The following values of density and lattice parameter a were calculated for 11 crystals of space group P4/nmm that contain carbon with PET-OMat-S, using UPET.

```
crystal  density (g/cm³)  a (Å)
ScHgC2             6.795   3.69
ScAuC2             8.226   3.68
ScPdC2             5.988   3.60
ScAgC2             5.699   3.60
LiScC2             2.922   3.36
YMnC               5.748   3.34
Zr2CN              6.861   3.29
ZrTaC2            10.188   3.25
Hf2CN             13.121   3.24
ZrTiC2             5.763   3.23
TiNbC2             6.301   3.13
```

Sorting by the density does not bring the lattice parameter a into any recognizable order. The largest lattice parameter a in the table belongs to ScHgC2, at 3.69 Å. The smallest lattice parameter a belongs to TiNbC2, at 3.13 Å.